The 11 point defects in crystals that contain tungsten in the table are listed with their substitution energy and density of states near the Fermi level. These were obtained from calculations with PBEsol in the unnamed code.

| crystal | crystal structure | defect | substitution energy (eV) | DOS within 0.4 eV of the Fermi level (states/eV per atom) |
|---|---|---|---|---|
| WN | WC type | As-doped, cell of 36 atoms | 2.0 | 0.492 |
| TaW2C | R-3m | In-doped, cell of 28 atoms | 0.3 | 0.508 |
| WMoN2 | P3m1 | O-doped, cell of 32 atoms | −0.8 | 0.378 |
| W4Mo | R-3m | Nb-doped, cell of 35 atoms | −0.3 | 0.502 |
| W | bcc | Li-doped, cell of 32 atoms | 1.5 | 0.441 |
| NbWSi3Ge | Pm | Sb-doped, cell of 24 atoms | 1.5 | 0.272 |
| W2MoN3 | P-6m2 | O-doped, +2% biaxial strain in the (0001) plane, cell of 24 atoms | 0.2 | 0.534 |
| W2MoSi6 | C2/m | As-doped, cell of 45 atoms | 1.1 | 0.144 |
| WSiC2 | R3m | Al-doped, cell of 28 atoms | 0.2 | 0.375 |
| Hf4WC5 | R-3m | Ti-doped, cell of 30 atoms | 0.3 | 0.205 |
| TaWMo | I4mm | Zr-doped, cell of 27 atoms | 0.5 | 0.485 |

The density of states near the Fermi level ranges from 0.144 states/eV per atom for As-doped W2MoSi6 to 0.534 states/eV per atom for O-doped W2MoN3. Sorting by the density of states near the Fermi level does not give any clear pattern in the substitution energy.

Of the crystals in the table, 3 contain silicon. Their mean density of states near the Fermi level is 0.264 states/eV per atom, against 0.443 states/eV per atom for the remaining ones. As-doped WN and Zr-doped TaWMo have nearly the same density of states near the Fermi level (0.492 states/eV per atom and 0.485 states/eV per atom) but clearly different values of substitution energy (2.0 eV and 0.5 eV). The defects considered carry no charge, and the reference for exchanged atoms is the pure elements.